### Results for point defects in crystals that contain phosphorus: maximum gap near the Fermi level and outward shift of the neighbours

The table lists maximum gap near the Fermi level and outward shift of the neighbours for 8 point defects in crystals that contain phosphorus, calculated with r2SCAN in VASP 6.6.1.

```
crystal	crystal structure	defect	max. gap near the Fermi level (eV)	mean outward shift of neighbours (Å)
Al3SbP2	Cc	Sb-on-Al antisite (site 1 of 3), cell of 36 atoms	0.6	0.2
BP	zinc blende	P-on-B antisite, cell of 54 atoms	1.1	0.2
RuP2	Pnnm	P vacancy, cell of 23 atoms	0.2	0.2
AlP	Pa-3	Al vacancy, cell of 31 atoms	0.5	0.1
NaCdP	P6_3mc	Cd vacancy, cell of 23 atoms	0.5	0.0
GaP	R-3m	P vacancy, cell of 27 atoms	0.7	-0.2
In4AsP3	I-42m	P vacancy (site 2 of 2), cell of 31 atoms	0.6	-0.2
Ga2In3As2P3	R3m	As vacancy (next to 1 Ga and 3 In), cell of 29 atoms	0.6	-0.3
```

In this table, outward shift of the neighbours and maximum gap near the Fermi level appear unrelated.